**Computed maximum gap near the Fermi level and maximum atomic spin moment of point defects in crystals that contain oxygen**

Below are 14 point defects in crystals that contain oxygen with their maximum gap near the Fermi level and maximum atomic spin moment. Each value was calculated in the unnamed plane-wave code with r2SCAN+D3(BJ). Structure relaxation was done with PBE prior to the calculations listed here.

| crystal | crystal structure | defect | max. gap near the Fermi level (eV) | max. spin moment of an atom (μB) |
|---|---|---|---|---|
| ZrHfO4 | C2/m | 16.7% Sb | 2.7 | 0.158 |
| HfGeO4 | I4_1/a | Hf vacancy, cell of 23 atoms | 3.0 | 0.721 |
| Sc2TaNbO8 | P2 | Sc vacancy (site 2 of 2), cell of 23 atoms | 3.3 | 0.903 |
| Ba2TiSnO6 | Pmm2 | F-doped, cell of 40 atoms | 2.1 | 0.223 |
| Ag2O3 | Fdd2 | Ag vacancy, cell of 29 atoms | 0.2 | 1.008 |
| Sr2TiSnO6 | I4/m | Sr vacancy, cell of 29 atoms | 3.3 | 0.155 |
| HfTiO4 | Cm | Hf vacancy (site 2 of 2), cell of 35 atoms | 1.9 | 0.677 |
| HfSiO4 | I4_1/amd | Si vacancy, cell of 35 atoms | 4.2 | 0.813 |
| Ga2O3 | C2/m | N-doped, cell of 30 atoms | 2.3 | 0.646 |
| VS2O8 | R3 | Li interstitial, cell of 34 atoms | 0.9 | 1.291 |
| Si2GeO6 | C2 | 2.78% N | 2.6 | 0.577 |
| KBa4Sb3O | Fmmm | La-doped, cell of 36 atoms | 0.9 | 0.070 |
| La2O3 | P-3m1 | N-doped, cell of 30 atoms | 3.3 | 0.655 |
| AlGa2InO6 | Cm | Zn-doped, cell of 30 atoms | 2.6 | 0.241 |

The maximum gap near the Fermi level does not follow the maximum atomic spin moment in any clear way in these data. Among these crystals, the maximum atomic spin moment of the Li interstitial in VS2O8 is largest, at 1.291 μB. The maximum atomic spin moment of La-doped KBa4Sb3O is smallest, at 0.070 μB.